Properties of crystals that contain barium: bulk modulus, volume per atom and band gap

Listed here are bulk modulus, volume per atom and band gap for 12 crystals that contain barium. The values were obtained from calculations with WC in SIESTA.

```
crystal                    bulk modulus (GPa)  volume per atom (Å³)  band gap (eV)
BaSrO2 (P-6m2)                          89.07                18.186            2.6
BaNbO3 (cubic perovskite)              188.53                13.638            0.0
BaSrPb2O6 (Fm-3m)                      111.23                15.949            0.0
BaZrO3 (cubic perovskite)              160.32                14.710            3.1
BaTaO3 (cubic perovskite)              197.03                13.554            0.0
BaTiO3 (cubic perovskite)              174.23                12.621            1.7
BaLi2O2 (I4_1/amd)                      65.20                15.757            2.6
BaPbF6 (R-3m)                           55.32                15.817            2.4
BaCu2Se2 (I4/mmm)                       63.97                21.158            0.4
Ba2ZrSnO6 (Fm-3m)                      153.72                14.498            3.7
BaAu2Se2 (I4/mmm)                       67.70                24.051            0.0
BaO (NiAs type)                         79.82                19.965            2.3
```

Where the bulk modulus is higher, the volume per atom is usually smaller. Not all crystals follow this pattern. For BaSrO2, the bulk modulus is 89.07 GPa and thus higher than the 65.20 GPa of BaLi2O2, while the volume per atom of BaSrO2 (18.186 Å³) is larger than that of BaLi2O2 (15.757 Å³).